Computed maximum atomic spin moment and gap between filled and empty levels of point defects in crystals that contain fluorine

We calculated the maximum atomic spin moment and gap between filled and empty levels of 14 point defects in crystals that contain fluorine with PBE, using SIESTA, and the results are collected in the table.

| crystal | crystal structure | defect | max. spin moment of an atom (μB) | gap between filled and empty levels (eV) |
|---|---|---|---|---|
| LiHF2 | R-3m | F vacancy, −2% biaxial strain in the (0001) plane, cell of 31 atoms | 0.759 | 2.489 |
| InHF2 | P4/mmm | H interstitial, cell of 33 atoms | 0.910 | 0.743 |
| CsCdF3 | R-3m | 14.3% Au, +3% biaxial strain in the (111) plane | 0.564 | 0.651 |
| CaF2 | Pnma | Ag-doped, cell of 24 atoms | 0.538 | 0.443 |
| NaYF4 | R-3m | 25% O | 0.796 | 0.434 |
| Sc2H3F3 | R32 | S-doped, cell of 32 atoms | 0.279 | 0.400 |
| Cs2Tl2Cl3F3 | R3m | Si-doped, cell of 30 atoms | 0.506 | 0.365 |
| CsF | rock salt | Cs vacancy, cell of 31 atoms | 0.085 | 0.000 |
| Pt3PO4F3 | R3 | 12.5% N | 0.152 | 0.000 |
| MgF2 | P4_2/mnm | Mg vacancy, +1.5% biaxial strain in the (001) plane, cell of 23 atoms | 0.367 | 0.000 |
| LiNbF6 | R-3 | Li vacancy, cell of 31 atoms | 0.093 | 0.000 |
| CdF2 | – | Cd vacancy, sheet, cell of 35 atoms | 0.180 | 0.000 |
| CdPtF6 | R-3 | In-doped, cell of 32 atoms | 0.158 | 0.000 |
| SrClF | P4/nmm | K-doped, cell of 24 atoms | 0.133 | 0.000 |

As a rule, though not a strict one, the crystals with a larger gap between filled and empty levels are also those with a larger maximum atomic spin moment. One exception is CsCdF3 with 14.3% Au compared with NaYF4 with 25% O. Although the gap between filled and empty levels of CsCdF3 with 14.3% Au is larger, at 0.651 eV against 0.434 eV, its maximum atomic spin moment of 0.564 μB is smaller than the 0.796 μB of NaYF4 with 25% O.